# Sheets that contain sulfur: minimum direct gap and effective hole mass

Each row of the table is one of 6 sheets that contain sulfur. The columns give the minimum direct gap and effective hole mass. All entries were obtained with PBEsol in GPAW. The crystal structures had been relaxed with r2SCAN+D3(BJ) before these calculations.

```
crystal	form	minimum direct gap (eV)	hole mass (mₑ)
HfS2	3 layers	1.8	0.2
MoS2	3 layers	1.6	0.8
Hf3SeS5	3 layers	1.5	0.2
Mo4Se7S	single layer	1.5	0.6
Pt2SnSe4S2	2 layers	1.3	1.1
GaInS2	3 layers	1.1	3.7
```

The minimum direct gap and the effective hole mass tend to move in opposite directions. This holds for most entries. MoS2 does not fit this pattern when set beside Hf3SeS5. Its minimum direct gap is larger, 1.6 eV against 1.5 eV. Its effective hole mass is larger, 0.8 mₑ against 0.2 mₑ.